**Point defects in crystals that contain aluminium: maximum gap near the Fermi level, change in volume per atom and distance to the site's neighbours**

The table below lists the maximum gap near the Fermi level, change in volume per atom and distance to the site's neighbours of 6 point defects in crystals that contain aluminium, all calculated with r2SCAN in the unnamed code.

| crystal | crystal structure | defect | max. gap near the Fermi level (eV) | change in volume (%) | mean distance to neighbours (Å) |
|---|---|---|---|---|---|
| ZnAlNO | Pca2_1 | As-doped, cell of 32 atoms | 1.918 | 5.16 | 2.291 |
| ZnAl2Se4 | I-4 | 25% Ge | 1.107 | 2.41 | 2.539 |
| AlN | wurtzite | 6.25% O | 4.472 | 1.02 | 1.952 |
| Al3B2AsP4 | R3m | O-doped, cell of 40 atoms | 0.639 | 0.69 | 2.264 |
| AlGa2In3N6 | P3m1 | Fe-doped, cell of 36 atoms | 0.424 | 0.19 | 2.012 |
| YSc3AlN5 | Cm | Mg-doped, cell of 30 atoms | 0.907 | −0.40 | 2.299 |

The largest maximum gap near the Fermi level in this table is that of AlN with 6.25% O, 4.472 eV, while the smallest is that of Fe-doped AlGa2In3N6, 0.424 eV. There is a tendency here: the larger the maximum gap near the Fermi level, the larger the change in volume per atom. It does not hold for every pair. Compare AlN with 6.25% O with As-doped ZnAlNO. Although AlN with 6.25% O has the larger maximum gap near the Fermi level of the two (4.472 eV and 1.918 eV), its change in volume per atom of 1.02 % is smaller than the 5.16 % of As-doped ZnAlNO.